**Computed lattice parameter a, band gap and formation energy of crystals of space group P3_121**

Calculated lattice parameter a, band gap and formation energy for 10 crystals of space group P3_121 are given in the table. The calculations used PBE as implemented in Quantum ESPRESSO 7.5.

```
crystal  a (Å)  band gap (eV)  formation energy (eV/atom)
BeF2      4.86          8.224                       -3.26
AlPO4     5.05          5.603                       -2.62
GaPO4     5.00          4.445                       -2.10
HfO2      6.19          4.433                       -3.26
AlSbO4    5.32          2.710                       -1.84
BaZnO2    5.95          2.337                       -2.02
BSbO4     4.75          2.318                       -1.53
GaSbO4    5.28          2.197                       -1.36
AlBiO4    5.30          1.248                       -1.48
GaBiO4    5.29          0.998                       -1.02
```

At the upper end of the lattice parameter a values is HfO2 with 6.19 Å. At the lower end is BSbO4 with 4.75 Å. Comparing the lattice parameter a with the band gap across the table, no consistent relation emerges. Going down the group in the series BSbO4 4.75 Å, AlSbO4 5.32 Å, GaSbO4 5.28 Å, the lattice parameter a does not change in one direction.